Here are calculated net spin moment per atom and density of states near the Fermi level for 6 crystals of space group I4/mmm. The calculations were done with PW91 in SIESTA 5.4.2. The crystal structures were relaxed with PBEsol before these calculations. The mean atomic mass needs no calculation and follows directly from each formula.

```
crystal   net moment per atom (μB)  mean atomic mass (u)  DOS within 0.2 eV of the Fermi level (states/eV per atom)
FeNi3                         1.15                 57.98                                                      0.959
BaCo2As2                      0.10                 81.01                                                      0.909
CsFe2As2                      0.35                 78.89                                                      0.774
KCo2Se2                       0.40                 62.98                                                      0.754
CdFe4P4S                      0.41                 49.17                                                      0.727
Mn4CdP4S                      1.22                 48.81                                                      0.587
```

The largest net spin moment per atom in the table belongs to Mn4CdP4S (1.22 μB), the smallest to BaCo2As2 (0.10 μB). Sorting by mean atomic mass puts the crystals roughly, but not exactly, in order of falling net spin moment per atom. One exception is FeNi3: its mean atomic mass is higher than that of CdFe4P4S (57.98 u against 49.17 u), yet its net spin moment per atom is larger (1.15 μB against 0.41 μB).